The following table presents the net spin moment per atom and degree of spin polarisation near the Fermi level of 7 crystals that contain hafnium, as calculated with r2SCAN+rVV10 using VASP. The calculations rest on crystal structures obtained beforehand by relaxation with PBEsol. The mean atomic mass requires no calculation of the crystal, since it is fixed by the chemical formula.

| crystal | structure | mean atomic mass (u) | net moment per atom (μB) | degree of spin polarisation (%) |
|---|---|---|---|---|
| HfTi2PbO6 | P4/mmm | 57.7 | 0.191 | 66.1 |
| HfTi2CrN4 | Cmmm | 47.8 | 0.214 | 4.4 |
| HfCrN2 | P-6m2 | 64.6 | 0.542 | 58.0 |
| Hf5Co4Ni | P4/mmm | 118.7 | 0.345 | 13.7 |
| HfTiN2 | P-6m2 | 63.6 | 0.173 | 24.0 |
| HfCo2Pt2 | I4/mmm | 137.3 | 0.725 | 34.5 |
| HfCoWSi2 | I-4m2 | 95.5 | 0.392 | 20.6 |

The degree of spin polarisation near the Fermi level ranges from 4.4 % for HfTi2CrN4 to 66.1 % for HfTi2PbO6. In the present set, the degree of spin polarisation near the Fermi level offers no clear indication of the net spin moment per atom.